Crystals that contain tin: calculated effective electron mass, formation energy and minimum direct gap

We calculated the effective electron mass, formation energy and minimum direct gap of 12 crystals that contain tin using r2SCAN+rVV10 as implemented in VASP 6.6.1, and the results are collected in the following table. Unlike the other columns, the mean atomic mass was obtained from the formula rather than from the calculations.

```
crystal            structure  electron mass (mₑ)  formation energy (eV/atom)  mean atomic mass (u)  minimum direct gap (eV)
SnBiSbTe4               R-3m                 0.2                     -0.2262                   137                     0.54
GeSnBi4Te8              C2/m                 0.1                     -0.2310                   146                     0.75
Ge7SnSe8                  Cm                 0.2                     -0.2419                    79                     1.01
Sn8TeS7                   Cm                 0.3                     -0.5040                    81                     1.07
CdSnO2                  P4mm                 0.3                     -1.1681                    66                     1.19
MgSnS2                P4/nmm                 0.6                     -0.8591                    52                     1.21
MgSn3O4                 P4mm                 0.5                     -1.7080                    56                     1.92
HfSnO3      cubic perovskite                 0.3                     -2.6997                    69                     2.09
HfSnS4                  P3m1                 0.6                     -1.2307                    71                     2.11
SnPbCl4               P4/nmm                 0.4                     -1.2063                    78                     2.54
NaScSn2O6             P4/mmm                 0.4                     -2.1406                    40                     2.86
NaSn2BiO6             P4/mmm                 0.5                     -1.7363                    57                     3.62
```

The minimum direct gap tends to decrease as the formation energy increases, so that crystals whose formation energy is higher mostly show a smaller minimum direct gap. This trend does not hold for every pair, however. Of SnPbCl4 and MgSn3O4, SnPbCl4 has the higher formation energy (-1.2063 eV/atom against -1.7080 eV/atom), yet its minimum direct gap (2.54 eV) is larger than that of MgSn3O4 (1.92 eV). The 3 crystals that contain tellurium have a mean minimum direct gap of 0.79 eV, while the remaining ones average 2.06 eV. Of all entries, NaSn2BiO6 shows the largest minimum direct gap, 3.62 eV, and SnBiSbTe4 the smallest, 0.54 eV. Although MgSn3O4 and NaSn2BiO6 have nearly the same formation energy (-1.7080 eV/atom and -1.7363 eV/atom), their minimum direct gaps differ clearly, at 1.92 eV and 3.62 eV.